The volume per atom and density in this table belong to 8 crystals of space group P6_3/mmc and result from calculations with PBEsol+D3(BJ) in VASP.

```json
[
  {"crystal": "MgCl2", "volume per atom (Å³)": 24.765, "density (g/cm³)": 2.13},
  {"crystal": "MgF2", "volume per atom (Å³)": 12.783, "density (g/cm³)": 2.70},
  {"crystal": "MgBr2", "volume per atom (Å³)": 29.894, "density (g/cm³)": 3.41},
  {"crystal": "MgI2", "volume per atom (Å³)": 38.425, "density (g/cm³)": 4.01},
  {"crystal": "GaSe", "volume per atom (Å³)": 23.066, "density (g/cm³)": 5.35},
  {"crystal": "InSe", "volume per atom (Å³)": 27.622, "density (g/cm³)": 5.82},
  {"crystal": "InTe", "volume per atom (Å³)": 33.071, "density (g/cm³)": 6.09},
  {"crystal": "Cu", "volume per atom (Å³)": 10.848, "density (g/cm³)": 9.73}
]
```

- The volume per atom goes up and down with no clear dependence on the density.
- We compute the density from two quantities: the mean atomic mass in u and the volume per atom in Å³. Their ratio, times 1.6605, is the density in g/cm³.
- The mean density is 3.06 g/cm³ for the 4 crystals that contain magnesium and 6.75 g/cm³ for the rest.
- Cu has the highest density in the table, 9.73 g/cm³, and MgCl2 has the lowest, 2.13 g/cm³.